The table below lists the band gaps of 15 crystals of three elements, which I calculated with HSE06 in Quantum ESPRESSO 7.5. Structure relaxation was done earlier, with PBE. Unlike the other columns, the mean atomic mass follows directly from the formula.

<table>
<tr><th>crystal</th><th>band gap (eV)</th><th>mean atomic mass (u)</th></tr>
<tr><td>LiBeP (P4/nmm)</td><td>1.877</td><td>16</td></tr>
<tr><td>TiSi3C4 (P3m1)</td><td>1.701</td><td>23</td></tr>
<tr><td>ScAlN2 (P3m1)</td><td>4.364</td><td>25</td></tr>
<tr><td>TiSiC2 (P6_3mc)</td><td>1.863</td><td>25</td></tr>
<tr><td>ZnBeO2 (P3m1)</td><td>3.789</td><td>27</td></tr>
<tr><td>HfSi5C6 (P3m1)</td><td>1.682</td><td>33</td></tr>
<tr><td>ZnBeS2 (P3m1)</td><td>4.192</td><td>35</td></tr>
<tr><td>ScAlCl6 (R-3)</td><td>4.427</td><td>36</td></tr>
<tr><td>SrTiO3 (Amm2)</td><td>3.498</td><td>37</td></tr>
<tr><td>HfSi2O6 (C222)</td><td>6.565</td><td>37</td></tr>
<tr><td>SrZrO3 (Pnma)</td><td>5.158</td><td>45</td></tr>
<tr><td>HfTiO4 (Cmmm)</td><td>3.619</td><td>48</td></tr>
<tr><td>TiBrCl (P4/nmm)</td><td>3.338</td><td>54</td></tr>
<tr><td>LaYS3 (P3m1)</td><td>2.979</td><td>65</td></tr>
<tr><td>ScAlBr6 (R-3)</td><td>3.152</td><td>69</td></tr>
</table>

In this set, knowing the mean atomic mass of a crystal tells me little about its band gap. I split the table: the 3 crystals that contain carbon average 1.749 eV in band gap, the remaining ones 3.913 eV.